Films with (010) faces that contain oxygen: surface energy and ionisation energy

The table below lists the surface energy and ionisation energy of 13 films with (010) faces that contain oxygen, calculated with PBEsol in Quantum ESPRESSO.

| crystal | crystal structure | film | surface energy (J/m²) | ionisation energy (eV) |
|---|---|---|---|---|
| NbNO(010) | P2_1/c | 7.5 Å | 2.92 | 3.156 |
| Mg3ZnO4(010) | C2/m | 7.5 Å | 2.11 | 4.638 |
| ZrGeO4(010) | Cmmm | 10.0 Å | 1.26 | 6.965 |
| Sr2ZnWO6(010) | P2_1/c | 11.2 Å | 1.23 | 6.081 |
| CaAl2O4(010) | P2_1/m | 9.4 Å | 1.04 | 5.463 |
| Li2TiO3(010) | Immm | 5.9 Å | 0.97 | 4.933 |
| V2CdO6(010) | C2/m | 5.3 Å | 0.67 | 7.017 |
| KLaC2O6(010) | C2/m | 7.6 Å | 0.67 | 6.592 |
| TiSnO4(010) | Cmmm | 6.7 Å | 0.66 | 7.551 |
| Li4TaAlO6(010) | Amm2 | 10.3 Å | 0.52 | 5.122 |
| HfMoO5(010) | Cm | 7.7 Å | 0.30 | 7.065 |
| KIO3(010) | P2_1/m | 9.6 Å | 0.18 | 6.480 |
| Li2NbSbO6(010) | Amm2 | 6.6 Å | 0.09 | 7.824 |

In most cases a crystal with a higher ionisation energy than another has a lower surface energy. Not every pair follows this. For ZrGeO4(010) and Li4TaAlO6(010) the ionisation energy is 6.965 eV and 5.122 eV, and the surface energy is 1.26 J/m² and 0.52 J/m², so ZrGeO4(010) has the higher ionisation energy but the higher surface energy. V2CdO6(010) is another exception: its ionisation energy is higher than that of KIO3(010) (7.017 eV against 6.480 eV), yet its surface energy is higher (0.67 J/m² against 0.18 J/m²). The highest ionisation energy in the table belongs to Li2NbSbO6(010) (7.824 eV), the lowest to NbNO(010) (3.156 eV).